**Films that contain cobalt: calculated net spin moment per atom, surface energy and work function**

This table collects calculated net spin moment per atom, surface energy and work function for 6 films that contain cobalt, obtained with r2SCAN in the unnamed plane-wave code.

```
crystal          crystal structure   film  net moment per atom (μB)  surface energy (J/m²)  work function (eV)
Fe6Co5Ni(010)                 Cmmm  5.9 Å                      2.31                   2.62               4.898
FeCo(110)                CsCl type  6.0 Å                      2.35                   2.72               4.895
Ta5CoMo4(110)               P4/mmm  6.8 Å                      0.15                   2.80               4.757
Co3Rh(311)              Cu3Au type  5.4 Å                      1.77                   2.49               4.492
FeCo8Ni3(10-10)              P-31m  7.4 Å                      1.66                   2.61               4.407
Fe2Co3Ge(10-10)              P-3m1  6.9 Å                      1.82                   2.42               4.382
```

A higher surface energy mostly goes with a larger work function in this table. Compared with Fe6Co5Ni(010), Ta5CoMo4(110) goes against the tendency. Its surface energy is higher (2.80 J/m² against 2.62 J/m²), but its work function is smaller (4.757 eV against 4.898 eV). The work function ranges from 4.382 eV for Fe2Co3Ge(10-10) to 4.898 eV for Fe6Co5Ni(010).